### Table of minimum direct gap, surface energy and ionisation energy for films with (11-20) faces that contain fluorine

Listed here are the minimum direct gap, surface energy and ionisation energy of 7 films with (11-20) faces that contain fluorine. All values were obtained from PBEsol calculations run in SIESTA.

\begin{tabular}{lrrrrr}
\hline
crystal & crystal structure & film & minimum direct gap (eV) & surface energy (J/m²) & ionisation energy (eV) \\
\hline
CsNbF6(11-20) & R-3 & 8.0 Å & 5.546 & 0.11 & 9.388 \\
CsAsF6(11-20) & R-3 & 7.4 Å & 4.934 & 0.11 & 9.178 \\
CaHfO2F2(11-20) & R3m & 7.4 Å & 4.406 & 0.90 & 5.573 \\
BaSrI2F2(11-20) & R-3m & 4.3 Å & 3.818 & 0.21 & 5.344 \\
AgHF2(11-20) & R-3m & 7.4 Å & 1.991 & 0.26 & 6.045 \\
ZnCdPF(11-20) & P-6m2 & 8.1 Å & 1.112 & 0.36 & 5.009 \\
YTeF(11-20) & R-3m & 6.1 Å & 1.078 & 0.65 & 4.263 \\
\hline
\end{tabular}

Minimum direct gap and ionisation energy follow each other loosely: the crystals with a larger minimum direct gap are mostly those with a higher ionisation energy. A counterexample is given by CaHfO2F2(11-20) and AgHF2(11-20). Although CaHfO2F2(11-20) has the larger minimum direct gap (4.406 eV against 1.991 eV), a lower ionisation energy is obtained for it (5.573 eV against 6.045 eV).